The numbers below are calculated, not measured: volume per atom, band gap and formation energy for 8 crystals of space group Cm, obtained with PBEsol in VASP.

\begin{tabular}{lrrr}
\hline
crystal & volume per atom (Å³) & band gap (eV) & formation energy (eV/atom) \\
\hline
Cd5PbTeS5 & 27.145 & 1.184 & -0.497 \\
Zn3Cd3TeSe3S2 & 24.891 & 0.762 & -0.570 \\
In6SbAs4P & 28.733 & 0.000 & -0.156 \\
TaMo2CN2 & 10.267 & 0.000 & -0.705 \\
Ga2In4Sb2AsP3 & 26.683 & 0.000 & -0.151 \\
Hf2CoNi3Si4 & 13.167 & 0.000 & -0.821 \\
ZrTi6C2N5 & 9.898 & 0.000 & -1.656 \\
HfCdO3 & 12.275 & 2.084 & -2.526 \\
\hline
\end{tabular}

Formation energy and volume per atom broadly move in the same direction in this set: a higher formation energy tends to come with a larger volume per atom. TaMo2CN2 and Hf2CoNi3Si4 go against the trend. The formation energy is higher for TaMo2CN2 (-0.705 eV/atom versus -0.821 eV/atom), but the volume per atom of TaMo2CN2 (10.267 Å³) is smaller than that of Hf2CoNi3Si4 (13.167 Å³). Of all the entries, ZrTi6C2N5 has the smallest volume per atom (9.898 Å³), while In6SbAs4P has the largest (28.733 Å³).